## Calculated transverse speed of sound, maximum zone-centre phonon frequency without LO shift, Young's modulus and volume per atom of crystals that contain bismuth

This section collects the transverse speed of sound, maximum zone-centre phonon frequency without LO shift, Young's modulus and volume per atom of 14 crystals that contain bismuth. Every value was obtained from SevenNet-l3i5+D3(BJ) calculations carried out in SevenNet 0.13.0.

```
crystal             transverse speed of sound (km/s)  max. phonon at Γ, no LO shift (cm⁻¹)  Young's modulus (GPa)  volume per atom (Å³)
ScBiO4 (I-4)                                   1.401                                   765                   15.2                  28.3
Al2GaBi3 (Imm2)                                1.198                                   239                   25.7                  32.4
Cd3Bi2S2Cl8 (C2/m)                             1.498                                   336                   28.2                  26.2
Mg3Bi2S2Cl8 (C2/m)                             1.672                                   463                   28.5                  24.6
Bi2Sb4Te8Se (Cm)                               1.521                                   165                   42.7                  31.6
LiBiSCl2 (Cmcm)                                1.861                                   442                   43.9                  21.3
Sr2Ca2BiSbO (I4mm)                             2.008                                   288                   54.5                  27.7
Al4BiAs3 (P3m1)                                2.242                                   345                   60.6                  24.8
Li2YBiS4 (C2/m)                                2.433                                   296                   68.8                  20.0
TaNbBi2O8 (P2/c)                               2.125                                   870                   89.5                  15.8
TaBi2SbO8 (P2/c)                               2.163                                   863                   94.8                  15.8
TaBi2AsO8 (P2/c)                               2.179                                   865                   95.4                  15.1
Na2NbBiO6 (R3)                                 3.067                                   777                  143.2                  12.7
NaSn2BiO6 (P4/mmm)                             3.184                                   765                  186.1                  13.3
```

- Sorting the crystals by transverse speed of sound reveals a general tendency for the Young's modulus to be higher where the transverse speed of sound is higher.
- The trend does not hold for every pair. For Al4BiAs3 the transverse speed of sound is 2.242 km/s, higher than the 2.125 km/s of TaNbBi2O8, but the Young's modulus of Al4BiAs3 is 60.6 GPa, which is lower than the 89.5 GPa found for TaNbBi2O8.
- For the 7 crystals that contain oxygen, the Young's modulus averages 97.0 GPa. The remaining entries average 42.6 GPa.
- The Young's modulus ranges from 15.2 GPa for ScBiO4 to 186.1 GPa for NaSn2BiO6.